Below are calculated values of the longitudinal speed of sound, Young's modulus and Poisson's ratio for 14 crystals that contain tantalum. The method throughout was PET-MAD-S 1.6, run in UPET 0.3.1.

```json
[
  {"crystal": "Ta3Al2C5 (C2/m)", "longitudinal speed of sound (km/s)": 7.208, "Young's modulus (GPa)": 475.78, "Poisson's ratio": 0.213},
  {"crystal": "Ta3Al5 (Pmmm)", "longitudinal speed of sound (km/s)": 5.376, "Young's modulus (GPa)": 216.62, "Poisson's ratio": 0.236},
  {"crystal": "TaV2Si3C6 (P3m1)", "longitudinal speed of sound (km/s)": 8.243, "Young's modulus (GPa)": 293.80, "Poisson's ratio": 0.267},
  {"crystal": "Ti4TaC2N3 (R3m)", "longitudinal speed of sound (km/s)": 8.020, "Young's modulus (GPa)": 396.72, "Poisson's ratio": 0.239},
  {"crystal": "TaWO3 (Cm)", "longitudinal speed of sound (km/s)": 5.492, "Young's modulus (GPa)": 289.32, "Poisson's ratio": 0.282},
  {"crystal": "Ta2SiGe2PbC2 (P2)", "longitudinal speed of sound (km/s)": 3.953, "Young's modulus (GPa)": 70.89, "Poisson's ratio": 0.378},
  {"crystal": "TaNbW2S5O3 (Cm)", "longitudinal speed of sound (km/s)": 5.937, "Young's modulus (GPa)": 184.00, "Poisson's ratio": 0.316},
  {"crystal": "TiTaW6 (Pmmm)", "longitudinal speed of sound (km/s)": 4.444, "Young's modulus (GPa)": 252.88, "Poisson's ratio": 0.296},
  {"crystal": "TaWSi2Ge2 (P4mm)", "longitudinal speed of sound (km/s)": 5.785, "Young's modulus (GPa)": 334.83, "Poisson's ratio": 0.167},
  {"crystal": "TaAs (I4_1md)", "longitudinal speed of sound (km/s)": 4.723, "Young's modulus (GPa)": 229.53, "Poisson's ratio": 0.246},
  {"crystal": "TiTaSi2Ge2 (F222)", "longitudinal speed of sound (km/s)": 5.971, "Young's modulus (GPa)": 255.39, "Poisson's ratio": 0.198},
  {"crystal": "Ta5NbN6 (P-62m)", "longitudinal speed of sound (km/s)": 6.280, "Young's modulus (GPa)": 442.71, "Poisson's ratio": 0.234},
  {"crystal": "TaNb2Mo3 (P4/mmm)", "longitudinal speed of sound (km/s)": 4.828, "Young's modulus (GPa)": 177.96, "Poisson's ratio": 0.316},
  {"crystal": "TaWMoN3 (Amm2)", "longitudinal speed of sound (km/s)": 5.895, "Young's modulus (GPa)": 355.87, "Poisson's ratio": 0.291}
]
```

For Young's modulus, the extremes are Ta3Al2C5 at 475.78 GPa and Ta2SiGe2PbC2 at 70.89 GPa, the former being the highest and the latter the lowest in the set. Taken across the table, the crystals with the higher longitudinal speed of sound mostly show the higher Young's modulus too. TaV2Si3C6 goes against this: its longitudinal speed of sound is higher than that of Ta5NbN6 (8.243 km/s against 6.280 km/s), yet its Young's modulus is lower (293.80 GPa against 442.71 GPa). Mean Young's modulus: 398.43 GPa for the 3 crystals that contain nitrogen, 252.82 GPa for all the others.